The table lists the mean nearest-neighbour distance and maximum zone-centre phonon frequency without LO shift of 6 crystals of space group P3 that contain carbon. All values were calculated with SevenNet-l3i5 in SevenNet 0.13.0.

\begin{tabular}{lrr}
\hline
crystal & mean nearest-neighbour distance (Å) & max. phonon at Γ, no LO shift (cm⁻¹) \\
\hline
Si3CO8 & 1.5188 & 1250.5 \\
Ta3V3C2N & 2.0593 & 637.1 \\
Ta3W3C2N & 2.1274 & 556.7 \\
Ta3Mo3C2N & 2.1335 & 522.4 \\
Ta2NbC3 & 2.1628 & 743.6 \\
Hf3Ta3C2N & 2.2028 & 495.1 \\
\hline
\end{tabular}

The mean nearest-neighbour distance is largest for Hf3Ta3C2N, 2.2028 Å, and smallest for Si3CO8, 1.5188 Å. The maximum zone-centre phonon frequency without LO shift and the mean nearest-neighbour distance tend to move in opposite directions. A higher maximum zone-centre phonon frequency without LO shift usually comes with a smaller mean nearest-neighbour distance. An exception: Ta2NbC3 has a higher maximum zone-centre phonon frequency without LO shift than Ta3W3C2N (743.6 cm⁻¹ against 556.7 cm⁻¹). Its mean nearest-neighbour distance is larger all the same (2.1628 Å against 2.1274 Å). A calculated result says nothing about synthesis. Some of these crystals are known only on paper.